**Minimum direct gaps across crystals of space group P3m1 that contain carbon**

The rows hold 9 crystals of space group P3m1 that contain carbon. Their minimum direct gaps are calculated values, obtained with r2SCAN in VASP. Before these calculations, each structure was relaxed with PBEsol. Mean atomic mass comes from the formula alone, not from the calculations.

\begin{tabular}{lrr}
\hline
crystal & mean atomic mass (u) & minimum direct gap (eV) \\
\hline
Sn2PbC3 & 80.11 & 0.2 \\
TiSi5C6 & 21.70 & 1.6 \\
Si3CO8 & 18.69 & 5.7 \\
TiSi2C3 & 23.34 & 1.4 \\
HfSi5C6 & 32.58 & 1.6 \\
Si3SnC4 & 31.38 & 3.0 \\
Si5PbC6 & 34.97 & 1.2 \\
HfSi3C4 & 38.85 & 1.2 \\
TiSi3C4 & 22.52 & 1.3 \\
\hline
\end{tabular}

Si3CO8 has the largest minimum direct gap in the table, 5.7 eV. Sn2PbC3 has the smallest minimum direct gap, 0.2 eV. Where the mean atomic mass is higher, the minimum direct gap is mostly smaller. HfSi5C6 breaks the tendency. With 32.58 u, its mean atomic mass is higher than the 22.52 u of TiSi3C4. Its minimum direct gap of 1.6 eV is larger than the 1.3 eV of TiSi3C4.